**Calculated mean nearest-neighbour distance, minimum direct gap and density for crystals of two elements**

Using SIESTA 5.4.2 with optB88-vdW, mean nearest-neighbour distance, minimum direct gap and density were calculated for 8 crystals of two elements. The table gives the results. The column for mean atomic mass is taken from the formula of each crystal.

| crystal | structure | mean nearest-neighbour distance (Å) | minimum direct gap (eV) | density (g/cm³) | mean atomic mass (u) |
|---|---|---|---|---|---|
| OsSb2 | Pnnm | 2.6814 | 0.710 | 10.54 | 145 |
| PtS | P4_2/mmc | 2.3454 | 0.153 | 9.82 | 114 |
| PbSe | Cmcm | 2.8925 | 0.914 | 7.86 | 143 |
| Rh2O3 | R-3c | 2.0511 | 0.862 | 7.74 | 51 |
| CdF2 | Pnma | 2.2996 | 2.868 | 6.70 | 50 |
| ZnO | zinc blende | 1.9925 | 0.905 | 5.55 | 41 |
| BaSe | rock salt | 3.3203 | 2.567 | 4.91 | 108 |
| TiS3 | P2_1/m | 2.2858 | 0.325 | 3.19 | 36 |

At 3.3203 Å, the mean nearest-neighbour distance of BaSe is the largest in the set, while ZnO sits at the bottom with 1.9925 Å. Crystals with a larger mean nearest-neighbour distance mostly have a higher mean atomic mass as well, though not in every case. Compare BaSe with OsSb2. The mean nearest-neighbour distance of BaSe is 3.3203 Å, that of OsSb2 2.6814 Å, and yet the mean atomic mass of BaSe (108 u) is lower than that of OsSb2 (145 u). PtS and CdF2 have nearly the same mean nearest-neighbour distance (2.3454 Å and 2.2996 Å) but clearly different mean atomic masses: 114 u and 50 u.